## Density and lattice parameter a of crystals with the Heusler structure

For 11 crystals with the Heusler structure I calculated the density and lattice parameter a with r2SCAN, using VASP 6.6.1, and collected the results below. Mean atomic mass is listed for reference. It follows from the formula.

```
crystal  density (g/cm³)  mean atomic mass (u)   a (Å)
AlFe2Mo              7.9                 58.66  5.8134
Li2CdSn              5.4                 61.25  6.6885
Al2RhRu              8.1                 64.49  5.9519
Ca2AuN               6.4                 72.78  6.7156
SrCaCd2              4.8                 88.13  7.8640
CsK2Bi               4.1                105.02  8.7917
TiTaMo2             10.8                105.18  6.3820
Y2CuAu               8.3                109.58  7.0641
Ca2AuBi              7.4                121.53  7.5831
SrCaHg2              7.6                132.22  7.7444
TiInAu2             12.8                139.16  6.6090
```

Of all the crystals here, AlFe2Mo has the smallest lattice parameter a, 5.8134 Å, and CsK2Bi the largest, 8.7917 Å. Crystals with a higher density mostly have a smaller lattice parameter a, though not in every case. Compare SrCaHg2 and Li2CdSn: SrCaHg2 has a density of 7.6 g/cm³ and Li2CdSn one of 5.4 g/cm³, so SrCaHg2 has the higher density. Its lattice parameter a is larger, though: 7.7444 Å for SrCaHg2, 6.6885 Å for Li2CdSn.